The formation energy and minimum optical phonon frequency of crystals that contain antimony

For 9 crystals that contain antimony, we calculated the formation energy and minimum optical phonon frequency with PET-MAD-S 1.6 in UPET, and the results are listed in the table. The mean atomic mass follows from the formula of each crystal and was not calculated.

```
crystal,mean atomic mass (u),formation energy (eV/atom),min. optical phonon at Γ (cm⁻¹)
Li3Sb (P4/mmm),35.65,-0.5230,204.83
AlGaSbP (Pmm2),62.36,-0.3578,80.10
La2SbClF2 (P4mm),78.84,-3.0459,57.73
GaIn4Sb5 (Cm),113.78,-0.2312,42.89
La4Bi3Sb (Pm-3m),163.04,-1.3366,42.74
GaB4Sb2N3 (R3m),39.85,0.3619,-107.09
CuSbS2 (C2/m),62.36,-0.1692,-110.91
GeSb2Te4 (I-4m2),118.08,0.0114,-117.74
Ga2B3Sb2N3 (Cm),45.74,0.0170,-423.54
```

The highest minimum optical phonon frequency in the table belongs to Li3Sb, at 204.83 cm⁻¹, and the lowest to Ga2B3Sb2N3, at -423.54 cm⁻¹. Compare formation energy and minimum optical phonon frequency and you find that the higher the formation energy, the lower the minimum optical phonon frequency, in most but not all cases. A counterexample is Li3Sb, which has a higher formation energy than La2SbClF2 (-0.5230 eV/atom against -3.0459 eV/atom) and still a minimum optical phonon frequency that is higher (204.83 cm⁻¹ against 57.73 cm⁻¹). The frequencies in the phonon table are real except for the negative ones, which mark imaginary frequencies. A single imaginary frequency is enough to show that the structure is not stable in this form. Not every crystal in this list is necessarily one that can be made. Calculations like these do not decide that, and some of the crystals exist only on paper.